Crystals with the half-Heusler structure that contain silicon, computed volume per atom, Fermi velocity, maximum zone-centre phonon frequency without LO shift and density

This entry records calculated volume per atom, Fermi velocity, maximum zone-centre phonon frequency without LO shift and density for 13 crystals with the half-Heusler structure that contain silicon. All values were obtained with PBE as implemented in GPAW.

| crystal | volume per atom (Å³) | mean Fermi velocity (×10⁵ m/s) | max. phonon at Γ, no LO shift (cm⁻¹) | density (g/cm³) |
|---|---|---|---|---|
| CoPtSi | 14.03 | 5.4 | 372 | 11.131 |
| CoPdSi | 13.97 | 4.3 | 361 | 7.666 |
| VNiSi | 13.78 | 1.3 | 323 | 5.532 |
| PdPtSi | 15.77 | 6.2 | 313 | 11.570 |
| TaNiSi | 15.20 | 3.7 | 298 | 9.752 |
| NbNiSi | 15.18 | 3.1 | 296 | 6.553 |
| MnPtSi | 16.41 | 5.1 | 260 | 9.382 |
| PtMoSi | 17.31 | 2.3 | 248 | 10.202 |
| PdMoSi | 17.34 | 1.9 | 241 | 7.357 |
| MnAgSi | 18.08 | 8.8 | 235 | 5.844 |
| GaAgSi | 19.15 | 9.3 | 213 | 5.946 |
| GaAuSi | 19.09 | 10.2 | 197 | 8.545 |
| MnHgSi | 20.46 | 5.2 | 195 | 7.673 |

Crystals with a larger volume per atom tend to have a lower maximum zone-centre phonon frequency without LO shift. Comparing CoPtSi with VNiSi gives a counterexample. The volume per atom is larger for CoPtSi (14.03 Å³ against 13.78 Å³), while the maximum zone-centre phonon frequency without LO shift is higher (372 cm⁻¹ against 323 cm⁻¹). Along VNiSi 323 cm⁻¹, NbNiSi 296 cm⁻¹, TaNiSi 298 cm⁻¹, where a single element moves down its group, the maximum zone-centre phonon frequency without LO shift rises at some steps and falls at others.